The table below lists the maximum gap near the Fermi level and maximum atomic spin moment of 14 point defects in crystals that contain oxygen, all calculated with AM05 in SIESTA 5.4.2. The geometry of each crystal comes from an earlier relaxation with PBEsol, which is a different method from the one used here.

```
crystal,crystal structure,defect,max. gap near the Fermi level (eV),max. spin moment of an atom (μB)
MgZn2CdO4,P3m1,"Ni-doped, cell of 32 atoms",0.29,1.58
La2AlFeO6,C2/m,16.7% N,0.30,2.91
Al2CoO4,spinel,"Co vacancy, cell of 27 atoms",0.38,2.79
MnCr2O4,spinel,"O vacancy (site 1 of 2), cell of 27 atoms",0.62,4.47
MgZnO2,Pmn2_1,"Mn-doped, cell of 32 atoms",0.89,4.38
HfSnO4,I4_1md,6.25% N,0.98,0.81
SiGeO4,Cmmm,"12.5% N, +2% biaxial strain in the (001) plane",1.11,0.80
ZnCdW2O8,P2,"V-doped, cell of 24 atoms",2.45,0.11
HfO2,P2_1/c,"Cu interstitial, cell of 25 atoms",2.48,0.19
HfTiO4,Pc,"Ti vacancy, cell of 23 atoms",2.51,0.83
CaMgO4,P2_1/c,"Ca vacancy, cell of 23 atoms",2.57,0.24
Li2TaNbO6,R3,"Ta vacancy, cell of 39 atoms",2.69,0.96
Al2AsPO8,I-4,"Al vacancy, cell of 23 atoms",2.98,0.72
Li4GeO4,Cmcm,"Li vacancy (site 1 of 2), cell of 35 atoms",4.34,0.16
```

The maximum atomic spin moment tends to run against the maximum gap near the Fermi level. Crystals whose maximum gap near the Fermi level is larger mostly show a smaller maximum atomic spin moment, though not in every case. Exceptions exist, and the Ta vacancy in Li2TaNbO6 and V-doped ZnCdW2O8 provide one. Although the Ta vacancy in Li2TaNbO6 has the larger maximum gap near the Fermi level of the two, 2.69 eV against 2.45 eV, its maximum atomic spin moment of 0.96 μB is larger than that of V-doped ZnCdW2O8, 0.11 μB.